### Crystals that contain zinc: lattice thermal conductivity at 300 K, elastic constant C33 and Poisson's ratio

The table below covers 6 crystals that contain zinc and gives the lattice thermal conductivity at 300 K, elastic constant C33 and Poisson's ratio of each. PET-OMAD-S calculations in UPET supply every value.

| crystal | lattice thermal conductivity at 300 K (W/(m K)) | C33 (GPa) | Poisson's ratio |
|---|---|---|---|
| ZnAg2GeTe4 (I-4) | 1.5 | 57.68 | 0.343 |
| Mg2Zn2CdTe5 (I-4m2) | 5.9 | 55.04 | 0.328 |
| Zn5Te2Se3 (R3m) | 9.8 | 100.78 | 0.310 |
| CdZnS2 (P-4m2) | 15.6 | 89.87 | 0.338 |
| ZnTe (wurtzite) | 17.1 | 93.83 | 0.292 |
| ZnBeS2 (P-4m2) | 30.4 | 128.18 | 0.270 |

The Poisson's ratio ranges from 0.270 for ZnBeS2 to 0.343 for ZnAg2GeTe4. Crystals with a higher Poisson's ratio mostly have a lower lattice thermal conductivity at 300 K. Compare CdZnS2 with Mg2Zn2CdTe5: CdZnS2 has a higher Poisson's ratio (0.338 against 0.328), and still its lattice thermal conductivity at 300 K is higher (15.6 W/(m K) against 5.9 W/(m K)).